# Crystals that contain carbon compared by band gap and shear modulus

The table below lists the band gap and shear modulus of 11 crystals that contain carbon, all calculated with r2SCAN+D3(BJ) in VASP 6.6.1.

| crystal | structure | band gap (eV) | shear modulus (GPa) |
|---|---|---|---|
| SiC | zinc blende | 1.7 | 207 |
| Si2GeC | I-42d | 0.7 | 109 |
| Si4GeSnC2 | I-4 | 0.4 | 92 |
| Ag2C2SN2O | Pm | 2.3 | 5 |
| AgCNO | P2_1/m | 3.4 | 7 |
| Se2C | rutile | 2.5 | 2 |
| Au2C2SN2O | Pm | 1.9 | 5 |
| SnC | zinc blende | 1.0 | 92 |
| Si2SnC | I-42d | 0.3 | 80 |
| CO2 | rutile | 7.2 | 5 |
| CSO | R3m | 5.1 | 4 |

As a general trend, a crystal with a larger band gap tends to have a lower shear modulus. The trend does not hold for SiC and Si2SnC. Although the band gap of SiC is larger (1.7 eV against 0.3 eV), its shear modulus of 207 GPa is higher than the 80 GPa of Si2SnC. The highest shear modulus in the table belongs to SiC, at 207 GPa, and the lowest to Se2C, at 2 GPa. Of the crystals in the table, 4 contain silicon. Their shear modulus averages 122 GPa, against 17 GPa for the others.